Calculated basal-plane lattice thermal conductivity at 300 K and volume per atom of crystals that contain oxygen

Calculations with PET-MAD-S 1.6 in UPET 0.3.1 provided the basal-plane lattice thermal conductivity at 300 K and volume per atom of 8 crystals that contain oxygen, which are summarized in the table below.

\begin{tabular}{lrrr}
\hline
crystal & structure & basal-plane lattice thermal conductivity at 300 K (W/(m K)) & volume per atom (Å³) \\
\hline
MoPbO4 & I4\_1/a & 1.31 & 14.91 \\
SrMoO4 & I4\_1/a & 3.92 & 14.60 \\
KAs4IO6 & P6/mmm & 5.18 & 18.73 \\
Sr2TiO4 & I4/mmm & 6.72 & 13.63 \\
Ba2SnO4 & I4/mmm & 7.00 & 16.44 \\
TiO2 & I4\_1/amd & 10.54 & 11.34 \\
GeO2 & I4\_1/amd & 35.69 & 10.32 \\
BeO & wurtzite & 337.69 & 6.85 \\
\hline
\end{tabular}

The highest basal-plane lattice thermal conductivity at 300 K in the table belongs to BeO, at 337.69 W/(m K), and the lowest to MoPbO4, at 1.31 W/(m K). When the crystals are compared pairwise, the one with the larger volume per atom mostly has the lower basal-plane lattice thermal conductivity at 300 K. Against this trend, KAs4IO6 has a larger volume per atom than MoPbO4 (18.73 Å³ versus 14.91 Å³), and still the basal-plane lattice thermal conductivity at 300 K of KAs4IO6 is higher: 5.18 W/(m K) against 1.31 W/(m K).